Effective electron mass and band gap of crystals that contain zinc

We calculate the effective electron mass and band gap of 16 crystals that contain zinc with SCAN, using VASP 6.6.1, and collect the results in the table below. We take the structures from an earlier relaxation with r2SCAN. The column for mean atomic mass comes from the formula alone.

| crystal | structure | electron mass (mₑ) | mean atomic mass (u) | band gap (eV) |
|---|---|---|---|---|
| MgZn2CdSi2O8 | C2 | 0.36 | 32.26 | 3.1 |
| ZnGa2S4 | I-4 | 0.24 | 47.58 | 2.9 |
| Zn2SeS | Cm | 0.16 | 60.45 | 2.1 |
| Zn2CdS3 | I-4m2 | 0.18 | 56.56 | 2.1 |
| Mg2Zn3O5 | Cm | 0.27 | 32.47 | 2.0 |
| ZnCdGe2O6 | R3 | 0.22 | 41.90 | 1.8 |
| Zn5TeSe2S2 | I-4m2 | 0.14 | 67.66 | 1.6 |
| MgZn2CdTe4 | P-4m2 | 0.12 | 97.23 | 1.5 |
| Zn2Ge2AsP3 | C2 | 0.23 | 55.48 | 1.3 |
| K4ZnAsP | R3m | 0.27 | 46.81 | 1.2 |
| Zn5HgTe6 | Cm | 0.07 | 107.76 | 1.0 |
| MgZn2HgTe4 | P-4m2 | 0.09 | 108.26 | 0.9 |
| MgZnCd2O4 | Pm | 0.18 | 47.31 | 0.9 |
| Zn3GaInO6 | R3m | 0.17 | 43.33 | 0.8 |
| ZnHgS2 | Cm | 0.10 | 82.52 | 0.8 |
| MgZn2CdO4 | R3m | 0.20 | 41.43 | 0.7 |

As a rule, where the mean atomic mass is higher, the effective electron mass is smaller. Compare Zn2Ge2AsP3 with Zn3GaInO6: Zn2Ge2AsP3 has the higher mean atomic mass, 55.48 u against 43.33 u, while its effective electron mass of 0.23 mₑ is larger than the 0.17 mₑ of Zn3GaInO6. Of all crystals in the table, MgZn2CdSi2O8 has the largest effective electron mass (0.36 mₑ) and Zn5HgTe6 the smallest (0.07 mₑ). A mean effective electron mass of 0.09 mₑ holds for the 3 crystals that contain mercury, against 0.21 mₑ for the remaining ones.